We calculated distance to the site's neighbours and change in volume per atom for 12 point defects in crystals that contain phosphorus with PBE, using VASP, and put the results in the table below.

\begin{tabular}{lrrrr}
\hline
crystal & crystal structure & defect & mean distance to neighbours (Å) & change in volume (\%) \\
\hline
GaBP2 & P-4m2 & Fe-doped, cell of 32 atoms & 2.1930 & -2.4 \\
GaIn5As4P2 & Pm & Cd-doped, cell of 24 atoms & 2.6288 & -0.5 \\
Al6SbAs2P3 & P3m1 & 25\% Si & 2.4837 & -0.2 \\
Al8Sb3As3P2 & P3m1 & 11.1\% Ge & 2.4612 & -0.2 \\
Al2Ga2Sb2AsP & Pm & 25\% Si & 2.5660 & -0.1 \\
In2AsP & C222 & S-doped, +1\% biaxial strain in the (110) plane, cell of 32 atoms & 2.6950 & 0.2 \\
Nb3AsP2 & C2 & 12.5\% Si & 2.6047 & 0.5 \\
Ta2AsP & Imm2 & 11.1\% Se & 2.6176 & 0.6 \\
In6AsP5 & Cm & Si-doped, cell of 24 atoms & 2.5936 & 0.6 \\
Ga2AsP & R3m & 25\% S & 2.5066 & 2.3 \\
BP & R-3m & 12.5\% Ge & 2.1048 & 2.5 \\
Al2GaInP4 & P-4m2 & 12.5\% Bi & 2.6627 & 5.8 \\
\hline
\end{tabular}

Of all the crystals listed, Al2GaInP4 with 12.5% Bi comes out with the largest change in volume per atom, 5.8 %, while Fe-doped GaBP2 has the smallest, -2.4 %. Between distance to the site's neighbours and change in volume per atom there's no clear relation in this table.